Values of maximum atomic spin moment, degree of spin polarisation near the Fermi level and density of states near the Fermi level for 6 crystals that contain ruthenium follow. They were calculated with vdW-DF-C09 in SIESTA 5.4.2. Mean atomic masses follow from the formulas, not from the calculations.

```
crystal,mean atomic mass (u),max. spin moment of an atom (μB),degree of spin polarisation (%),DOS within 0.2 eV of the Fermi level (states/eV per atom)
Ba2RuPbO6 (P4/mmm),67.89,1.678,26,0.22
Sr2HfRuO6 (C2/m),55.08,1.264,83,0.29
SrRuO3 (Imma),47.34,1.155,18,0.54
BaRuO3 (cubic perovskite),57.28,0.936,5,0.64
Ba2TaRuO6 (Fm-3m),65.27,0.624,58,0.39
Ba2ZrRuO6 (P4/mmm),56.29,0.209,3,0.47
```

In most cases a crystal with a higher degree of spin polarisation near the Fermi level has a lower density of states near the Fermi level. Compared with Ba2RuPbO6, Sr2HfRuO6 has the higher degree of spin polarisation near the Fermi level (83 % against 26 %), yet its density of states near the Fermi level of 0.29 states/eV per atom is higher than the 0.22 states/eV per atom of Ba2RuPbO6. The degree of spin polarisation near the Fermi level ranges from 3 % for Ba2ZrRuO6 to 83 % for Sr2HfRuO6.